A table of volume per atom, elastic constant C33 and elastic constant C12 for crystals that contain carbon

Using UPET with PET-OMAD-S, we calculated the volume per atom, elastic constant C33 and elastic constant C12 of 16 crystals that contain carbon. The results are tabulated here.

```
crystal,structure,volume per atom (Å³),C33 (GPa),C12 (GPa)
KC,I4_1/acd,25.5,35.8,16.2
GePb2C,P3m1,24.6,91.8,40.3
Ge2Pb5C3,R3m,22.8,102.0,39.5
Si2GeSn2C3,R3m,15.5,136.8,80.1
Cd3Si3B2C2,P-6m2,14.2,139.2,113.6
SrB2C2,I4/mcm,11.6,151.8,178.8
Al2CS,P3m1,15.4,169.2,71.8
HfTaNb2C2,P3m1,14.3,329.9,94.8
TiWSiC,R3m,12.7,338.3,134.1
HfSi5C6,R3,11.1,346.1,147.7
Ta2Nb4C3,P-3m1,13.8,354.1,107.4
WSiC2,P-4m2,11.6,370.4,125.7
TaNbC,P3m1,13.7,372.8,109.5
Hf3CN2,P-3m1,11.7,424.9,134.1
ZrTiC2,P4/mmm,11.4,493.5,167.3
Hf5CN4,I4/m,11.5,581.0,145.0
```

We find the lowest elastic constant C12 for KC, 16.2 GPa, and the highest for SrB2C2, 178.8 GPa. Crystals with a larger volume per atom tend to have a lower elastic constant C12. Compared with HfSi5C6, SrB2C2 has a larger volume per atom (11.6 Å³ versus 11.1 Å³) and yet a higher elastic constant C12 (178.8 GPa versus 147.7 GPa). Crystals that contain germanium (3 in total) have a mean elastic constant C12 of 53.3 GPa, against 118.9 GPa for the others.